Below are the mean nearest-neighbour distance and density for 8 crystals of space group C2/m. I obtained every value from MACE-MPA-0+D3(BJ) calculations run in MACE.

| crystal | mean nearest-neighbour distance (Å) | density (g/cm³) |
|---|---|---|
| YCl3 | 2.648 | 2.66 |
| Cs2SnSe3 | 2.865 | 4.39 |
| ZrHfS4 | 2.538 | 5.05 |
| Na2ZnSnO4 | 2.173 | 5.28 |
| Hg3Bi2S2Cl8 | 2.602 | 5.66 |
| Hf3SnSe2S6 | 2.566 | 6.16 |
| La4Y2O9 | 2.335 | 6.36 |
| HgSiO3 | 1.768 | 7.04 |

I see a general tendency for a larger mean nearest-neighbour distance to go with a lower density. The trend does not hold for Hg3Bi2S2Cl8 and ZrHfS4. Although the mean nearest-neighbour distance of Hg3Bi2S2Cl8 is larger (2.602 Å compared with 2.538 Å), its density of 5.66 g/cm³ is higher than the 5.05 g/cm³ of ZrHfS4.

Another exception comes from Hf3SnSe2S6 and Na2ZnSnO4. Although Hf3SnSe2S6 has the larger mean nearest-neighbour distance of the two (2.566 Å versus 2.173 Å), its density (6.16 g/cm³) is higher than that of Na2ZnSnO4 (5.28 g/cm³). I split the table: the mean density is 6.23 g/cm³ for the 3 crystals that contain oxygen and 4.78 g/cm³ for the remaining ones.